A comparison of net spin moments per atom in crystals that contain ruthenium

Listed below are the net spin moments per atom of 10 crystals that contain ruthenium, as obtained from calculations at the r2SCAN level with GPAW 26.7.0. Structural relaxation was carried out beforehand with a different method, PBE. The mean atomic mass requires no calculation of the kind reported here, since it is fixed by the chemical formula.

| crystal | structure | net moment per atom (μB) | mean atomic mass (u) |
|---|---|---|---|
| CoNiRu | I4mm | 1.05 | 73 |
| Co2CuRu | P-6m2 | 0.90 | 71 |
| LiTlRu2 | I4/mmm | 0.78 | 103 |
| AlCoNiRu | F-43m | 0.70 | 61 |
| RuBC | P-6m2 | 0.48 | 41 |
| KLaRu2Se6 | P4/mmm | 0.37 | 85 |
| Zn2RhRu | Heusler | 0.34 | 84 |
| Sr2RuO4 | I4/mmm | 0.29 | 49 |
| YRu3SiSn | P-6m2 | 0.21 | 90 |
| Ti2Al2Ni2CuRu | P4mm | 0.07 | 54 |

No consistent tendency in the mean atomic mass can be read from the net spin moment per atom for this set of crystals. Averaged over the 3 crystals that contain cobalt, the net spin moment per atom is 0.88 μB. The remaining crystals average 0.36 μB.